We consider 6 crystals of space group Pmm2 that contain sulfur. Their band gap, lattice parameter a and formation energy were computed in the unnamed plane-wave code at the PBEsol level and are listed below. Unlike the other columns, the mean atomic mass requires no calculation. The formula determines it.

```
crystal,band gap (eV),a (Å),formation energy (eV/atom),mean atomic mass (u)
ScGeBiTe2S2,0.000,5.522,-0.5651,92.27
SrZr2PbS6,0.589,4.918,-1.3953,66.96
CaZr2PbS6,0.646,4.889,-1.3340,62.21
MgZr2PbS6,1.367,4.325,-1.1518,60.63
Sr2InSbS6,0.000,4.666,-0.9473,60.42
Sr2InPS6,0.000,4.360,-0.9942,51.34
```

Going down the group in the series MgZr2PbS6 1.367 eV, CaZr2PbS6 0.646 eV, SrZr2PbS6 0.589 eV, the band gap falls steadily. Crystals with a larger band gap tend to have a lower formation energy. The rule is not strict. Compare MgZr2PbS6 and SrZr2PbS6. The band gap of MgZr2PbS6 is larger, at 1.367 eV against 0.589 eV. Yet its formation energy is higher: −1.1518 eV/atom against −1.3953 eV/atom.